## Crystals of space group R-3m that contain ruthenium compared by mean nearest-neighbour distance and density

Calculations with PET-OMat-S in UPET 0.3.1 give the mean nearest-neighbour distance and density of the 15 crystals of space group R-3m that contain ruthenium collected in the table. The mean atomic mass is not a result of the calculations. It follows directly from the chemical formula.

| crystal | mean atomic mass (u) | mean nearest-neighbour distance (Å) | density (g/cm³) |
|---|---|---|---|
| Ru3W2 | 134.18 | 2.7439 | 15.0 |
| RhRu3 | 101.53 | 2.6802 | 12.2 |
| CoRu4 | 92.64 | 2.6241 | 11.6 |
| MnRu3 | 89.54 | 2.6213 | 10.6 |
| NiRu | 79.88 | 2.5876 | 10.6 |
| Co3Ru4 | 83.01 | 2.5835 | 10.9 |
| Cu5Ru2 | 74.27 | 2.5774 | 9.8 |
| Al4NiRhRu2 | 58.96 | 2.5469 | 7.5 |
| Al4CoNiRu2 | 53.46 | 2.5246 | 7.0 |
| Co3Ru | 69.47 | 2.5020 | 9.8 |
| FeCoRuGe | 72.12 | 2.4991 | 9.4 |
| Al4CoNi2Ru | 48.16 | 2.4866 | 6.5 |
| Co3RuSi8 | 41.88 | 2.3191 | 5.2 |
| Hf3RuN4 | 86.57 | 2.2161 | 12.9 |
| NaRuO2 | 39.01 | 2.1670 | 5.9 |

The density ranges from 5.2 g/cm³ for Co3RuSi8 to 15.0 g/cm³ for Ru3W2. There is a tendency for density and mean atomic mass to go together: a higher density generally comes with a higher mean atomic mass. An exception is Hf3RuN4: its density is higher than that of CoRu4 (12.9 g/cm³ against 11.6 g/cm³), yet its mean atomic mass is lower (86.57 u against 92.64 u). Why is CoRu4 less dense than Hf3RuN4 when its atoms are heavier? Its atoms take up more room, 13.312 Å³ per atom compared with 11.102 Å³, and since density is mean atomic mass over volume per atom, that accounts for the difference. Dividing the table into the 3 crystals that contain aluminium and those that do not gives mean density values of 7.0 g/cm³ and 10.3 g/cm³ respectively.